**C-axis phonon-limited resistivity at 300 K, density of states near the Fermi level and Drude plasma energy for crystals that contain titanium**

Listed below are 9 crystals that contain titanium with their c-axis phonon-limited resistivity at 300 K, density of states near the Fermi level and Drude plasma energy, all calculated with r2SCAN in the unnamed code.

```
crystal   structure  c-axis phonon-limited resistivity at 300 K (μΩ cm)  DOS within 0.2 eV of the Fermi level (states/eV per atom)  Drude plasma energy (eV)
Ti3CN2        P-3m1                                               16.31                                                        0.4                       6.6
Ti3MoGe2      P-3m1                                               42.34                                                        0.7                       3.4
Ti3Cu2Mo      P-3m1                                               44.61                                                        1.1                       3.7
Ti3MoSi2      P-3m1                                               40.34                                                        0.7                       3.4
TiN       NiAs type                                                9.55                                                        0.4                       4.6
TiVAs        P4/nmm                                              120.74                                                        0.6                       2.9
Sc2TiN3       P-3m1                                               42.63                                                        0.2                       4.4
TiN        P6_3/mmc                                               12.70                                                        0.5                       5.6
TiVN         P4/nmm                                               22.13                                                        0.4                       4.8
```

Crystals with a higher Drude plasma energy mostly have a lower c-axis phonon-limited resistivity at 300 K, though there are exceptions. For Ti3CN2 (Drude plasma energy 6.6 eV, c-axis phonon-limited resistivity at 300 K 16.31 μΩ cm) and TiN (NiAs type) (Drude plasma energy 4.6 eV, c-axis phonon-limited resistivity at 300 K 9.55 μΩ cm), the tendency fails: the higher Drude plasma energy belongs to Ti3CN2, yet its c-axis phonon-limited resistivity at 300 K is higher. Crystals that contain nitrogen, 5 in all, reach a mean c-axis phonon-limited resistivity at 300 K of 20.66 μΩ cm. The remaining ones come to 62.01 μΩ cm.